# Survey of onset of strong absorption, extinction coefficient at 193 nm and median optical transition energy across crystals that contain selenium

Below are 6 crystals that contain selenium. For each, the onset of strong absorption, extinction coefficient at 193 nm and median optical transition energy were calculated with r2SCAN (shifted to the HSE12 gap), using VASP.

| crystal | structure | onset of absorption above 10 per μm (eV) | extinction coefficient at 193 nm | median optical transition energy (eV) |
|---|---|---|---|---|
| ZnCu2GeSe4 | I-42m | 1.8 | 1.619 | 5.3 |
| AlGa3Te2Se2S2 | P1 | 3.5 | 1.825 | 6.5 |
| Ga2TeSeS | Cc | 3.5 | 1.827 | 6.3 |
| AlGaTeSeS | Cc | 3.8 | 1.846 | 6.7 |
| Al3GaTe2Se2S2 | P1 | 3.8 | 1.863 | 6.8 |
| Al2TeSeS | Cc | 3.9 | 1.950 | 6.8 |

Of all entries, Al2TeSeS has the highest onset of strong absorption (3.9 eV). At the other end stands ZnCu2GeSe4, with 1.8 eV. A trend is visible. Crystals with a higher extinction coefficient at 193 nm mostly show a higher onset of strong absorption.